Summary of minimum direct gaps for crystals of space group P4/mmm that contain oxygen

For 12 crystals of space group P4/mmm that contain oxygen, the minimum direct gaps were calculated with r2SCAN0, using VASP, and are summarised in the table. Relaxation of the structures had been carried out beforehand with PBEsol. The mean atomic mass is not a result of the calculations but follows from the formula.

| crystal | mean atomic mass (u) | minimum direct gap (eV) |
|---|---|---|
| NaLaTi2O6 | 35.4 | 4.742 |
| SrTi2SnO6 | 39.8 | 3.688 |
| SrCaO2 | 39.9 | 5.995 |
| NaLaZr2O6 | 44.0 | 6.074 |
| SrZr2SnO6 | 48.5 | 5.101 |
| NaLaSn2O6 | 49.5 | 5.053 |
| Sr2HfTiO6 | 49.8 | 5.163 |
| TiSn3O6 | 50.0 | 3.323 |
| NaLaHf2O6 | 61.5 | 6.513 |
| HfSn3O6 | 63.1 | 3.765 |
| SrHf2SnO6 | 65.9 | 5.181 |
| SrPbO2 | 81.7 | 1.610 |

Within this set, the minimum direct gap cannot be inferred from the mean atomic mass, as no clear relation between them is seen. A steady increase of the minimum direct gap is seen when one element is replaced by the next in its group: NaLaTi2O6 4.742 eV, NaLaZr2O6 6.074 eV, NaLaHf2O6 6.513 eV. Averaged over the 4 crystals that contain lanthanum, the minimum direct gap is 5.595 eV. For the remaining crystals the average is 4.228 eV. Nearly equal values of the mean atomic mass are found for SrTi2SnO6 and SrCaO2 (39.8 u, 39.9 u), but the minimum direct gap is clearly different (3.688 eV against 5.995 eV).